The distance to the site's neighbours and substitution energy of 8 point defects in crystals that contain arsenic are shown below. They were computed with CP2K at the PBEsol level.

| crystal | crystal structure | defect | mean distance to neighbours (Å) | substitution energy (eV) |
|---|---|---|---|---|
| ZrHfSbAs | P6_3mc | Ta-doped, cell of 32 atoms | 2.766 | 2.046 |
| AlIn2AsP2 | P3m1 | Si-doped, cell of 24 atoms | 2.555 | 1.258 |
| CaCuAs | P6_3/mmc | Te-doped, cell of 24 atoms | 2.551 | 0.599 |
| PtAs2 | Pa-3 | Pd-doped, cell of 24 atoms | 2.508 | 0.542 |
| As3P | R-3m | Bi-doped, cell of 32 atoms | 2.780 | 0.429 |
| Al2Ga2BiAs3 | Pm | P-doped, cell of 32 atoms | 2.434 | -0.099 |
| InAs | wurtzite | Ga-doped, cell of 36 atoms | 2.511 | -0.105 |
| In2AsN | R3m | O-doped, −2% biaxial strain in the (0001) plane, cell of 28 atoms | 2.324 | -2.148 |

The table shows a tendency. The higher the substitution energy, the larger the distance to the site's neighbours, in most cases. Compare Si-doped AlIn2AsP2 and Bi-doped As3P. The substitution energy is 1.258 eV for Si-doped AlIn2AsP2 and 0.429 eV for Bi-doped As3P. The distance to the site's neighbours is 2.555 Å for Si-doped AlIn2AsP2 and 2.780 Å for Bi-doped As3P. So Si-doped AlIn2AsP2 has the higher substitution energy but the smaller distance to the site's neighbours.

The mean substitution energy is -0.332 eV for the 3 crystals that contain indium. It is 0.703 eV for the rest. Ta-doped ZrHfSbAs has the highest substitution energy in the table (2.046 eV). The lowest belongs to O-doped In2AsN (-2.148 eV).

All defects here are neutral, and their energies refer to atoms exchanged with the pure elements.